**Table of distance to the site's neighbours and substitution energy for lead-doped crystals**

Here the calculated distance to the site's neighbours and substitution energy are shown for 9 lead-doped crystals. The values come from r2SCAN calculations carried out in VASP 6.6.1.

| crystal | crystal structure | defect | mean distance to neighbours (Å) | substitution energy (eV) |
|---|---|---|---|---|
| MgCuP | Pnma | Pb-doped, cell of 24 atoms | 2.72 | 3.6 |
| In2O3 | R-3c | Pb-doped, cell of 30 atoms | 2.31 | 2.5 |
| Al5As3P2 | R3m | Pb-doped, cell of 30 atoms | 2.73 | 2.5 |
| ScAlInN3 | P3m1 | Pb-doped, cell of 36 atoms | 2.27 | 2.3 |
| Al3BiSbAs | P3m1 | Pb-doped, cell of 24 atoms | 2.87 | 1.5 |
| Mo3Sn | Pm-3n | Pb-doped, cell of 32 atoms | 2.88 | 1.5 |
| K2NaGaAs2 | C2/c | Pb-doped, cell of 24 atoms | 2.83 | 1.3 |
| Ti3Sn | P6_3/mmc | Pb-doped, cell of 24 atoms | 2.97 | 0.8 |
| BiSbS3 | – | Pb-doped, sheet, cell of 20 atoms | 2.95 | 0.3 |

As a general tendency, the substitution energy and the distance to the site's neighbours move in opposite directions: crystals whose substitution energy is higher usually have a smaller distance to the site's neighbours. One exception is Pb-doped MgCuP compared with Pb-doped ScAlInN3: its substitution energy is higher, 3.6 eV against 2.3 eV, but its distance to the site's neighbours of 2.72 Å is larger than the 2.27 Å of Pb-doped ScAlInN3.